# Table of shear modulus, density and formation energy for crystals that contain lithium

Below you'll find 15 crystals that contain lithium with their shear modulus, density and formation energy. These are calculated values. The method was PET-MAD-S 1.6, run in UPET.

```
crystal,structure,shear modulus (GPa),density (g/cm³),formation energy (eV/atom)
Li4Zn4Sb3P,P-43m,34,4.824,-0.48
Li2TaNbN2Cl2,P3m1,34,6.059,-1.03
Li2In2SeS3,C2,17,3.678,-1.13
LiScN2F2,P2_1/c,35,2.809,-2.09
LiCdAg2,P4/mmm,19,8.122,-0.14
LiF,rock salt,52,2.681,-3.19
Na5LiBr2Cl4,C2,15,2.593,-2.02
Li2YTe2F,Cmmm,24,3.887,-1.89
LiSbSe2,R-3m,24,5.137,-0.70
Rb2LiAu3,P-3m1,10,6.620,-0.33
LiPbAs,P4_2/mmc,8,5.700,-0.26
LiScSe2,P-6m2,12,3.604,-1.65
Li2PdPt2SN8,C2/m,59,7.259,0.71
LiScS2,P-6m2,20,2.302,-1.87
Li2ZnAl,Heusler,21,3.006,-0.10
```

The shear modulus ranges from 8 GPa for LiPbAs to 59 GPa for Li2PdPt2SN8. Sorting by shear modulus doesn't bring the formation energy into any clear order.